This table covers 9 sheets that contain chlorine. It shows electron affinity, minimum direct gap and ionisation energy. Each value is an HSEsol result from VASP. Each crystal structure was first relaxed with PBEsol, then used in these calculations.

\begin{tabular}{lrrr}
\hline
crystal & electron affinity (eV) & minimum direct gap (eV) & ionisation energy (eV) \\
\hline
CaHgCl4 & 4.65 & 4.0 & 8.58 \\
KBiCl4 & 4.55 & 3.8 & 8.13 \\
LiBiCl4 & 4.37 & 4.1 & 8.13 \\
BiCl3 & 4.13 & 4.3 & 8.44 \\
ScCl3 & 3.64 & 5.5 & 9.11 \\
GaCl3 & 3.47 & 5.5 & 8.93 \\
CaZnCl4 & 3.19 & 5.8 & 8.94 \\
MgCl2 & 1.79 & 7.4 & 9.23 \\
AlClO & 1.55 & 7.5 & 8.93 \\
\hline
\end{tabular}

Compare the two ends. CaHgCl4 shows the largest electron affinity, 4.65 eV. AlClO shows the smallest electron affinity, 1.55 eV. In most cases, the electron affinity is smaller when the minimum direct gap is larger. This is a tendency, not a law.

CaHgCl4 goes against this. Its minimum direct gap is larger than that of KBiCl4, 4.0 eV against 3.8 eV. Yet its electron affinity is larger: 4.65 eV against 4.55 eV. Group the crystals by whether they contain bismuth. There are 3 that do, with a mean electron affinity of 4.35 eV. The others have a mean of 3.05 eV.